Calculated lattice parameter a, minimum optical phonon frequency and density of crystals of space group I-42m

The table lists the lattice parameter a, minimum optical phonon frequency and density of 9 crystals of space group I-42m, calculated with r2SCAN in VASP.

| crystal | a (Å) | min. optical phonon at Γ (cm⁻¹) | density (g/cm³) |
|---|---|---|---|
| NiSi3P4 | 5.1638 | 150 | 3.209 |
| Cu2HgGeS4 | 5.5089 | 45 | 5.512 |
| Al3InP4 | 5.5762 | 113 | 3.067 |
| Ga3AlAs4 | 5.6699 | 86 | 4.882 |
| Al3InAs4 | 5.7802 | 84 | 4.267 |
| CdAg2SiTe4 | 6.3079 | 28 | 5.705 |
| CdAg2GeTe4 | 6.3621 | 28 | 5.869 |
| CdAg2SnTe4 | 6.4582 | 28 | 5.856 |
| KTl2AsO4 | 6.7296 | 49 | 6.220 |

Broadly, minimum optical phonon frequency and density run opposite, so a higher minimum optical phonon frequency usually means a lower density. Compare KTl2AsO4 and CdAg2SiTe4: the minimum optical phonon frequency is 49 cm⁻¹ against 28 cm⁻¹, so higher for KTl2AsO4, but the density of KTl2AsO4, 6.220 g/cm³, is higher than the 5.705 g/cm³ of CdAg2SiTe4. Averaged over the 3 crystals that contain cadmium, the minimum optical phonon frequency is 28 cm⁻¹, against 88 cm⁻¹ for the remainder.